### Crystals that contain tungsten: mean nearest-neighbour distance, formation energy and density

Here we look at 20 crystals that contain tungsten. Their mean nearest-neighbour distance, formation energy and density were calculated with LDA, using SIESTA, and are collected in the table.

| crystal | structure | mean nearest-neighbour distance (Å) | formation energy (eV/atom) | density (g/cm³) |
|---|---|---|---|---|
| WO3 | P-42_1m | 1.804 | −2.5343 | 7.1 |
| WMoTe4 | Pm | 2.735 | −0.1373 | 8.9 |
| ReWSn2S8 | P3m1 | 2.493 | −0.4567 | 6.3 |
| HfWO4 | P2_1 | 2.030 | −3.0311 | 11.2 |
| Ta2WMo | Heusler | 2.755 | −0.1575 | 16.6 |
| V2WMoS8 | Pmm2 | 2.342 | −1.1222 | 5.4 |
| WMoSe3S | P3m1 | 2.487 | −0.7270 | 8.0 |
| VWMo2Te8 | P3m1 | 2.707 | −0.1810 | 8.3 |
| WMoSe2S2 | P3m1 | 2.440 | −0.8679 | 7.6 |
| NbWSeS3 | P3m1 | 2.445 | −1.0797 | 6.8 |
| FeCo2Ni2W3 | Cmm2 | 2.522 | −0.0003 | 14.6 |
| WSeS | R3m | 2.443 | −0.7953 | 8.9 |
| WMoSe4 | Pmn2_1 | 2.541 | −0.5163 | 8.2 |
| WC3O8 | C2 | 1.432 | −1.3489 | 5.4 |
| PtWSe4 | Pmn2_1 | 2.506 | −0.2197 | 9.5 |
| WS3 | ReO3 type | 2.306 | −0.1978 | 4.7 |
| TaW3Te8 | Imm2 | 2.726 | −0.0656 | 9.9 |
| WSiO4 | I4_1md | 1.786 | −2.6436 | 8.3 |
| W2TeS3 | Imm2 | 2.446 | −0.8001 | 8.5 |
| TaWMo2Se8 | Cm | 2.539 | −0.6755 | 8.3 |

The formation energy ranges from −3.0311 eV/atom for HfWO4 up to −0.0003 eV/atom for FeCo2Ni2W3. On the whole, a larger mean nearest-neighbour distance goes with a higher formation energy in this table.

Not every pair follows this. Although WMoSe3S has a larger mean nearest-neighbour distance than WS3 (2.487 Å against 2.306 Å), its formation energy is lower (−0.7270 eV/atom against −0.1978 eV/atom). The 4 crystals that contain oxygen have a mean formation energy of −2.3895 eV/atom. The others have a mean of −0.5000 eV/atom. It is worth remembering that calculations like these do not show which of the crystals can be made. Some exist only on paper.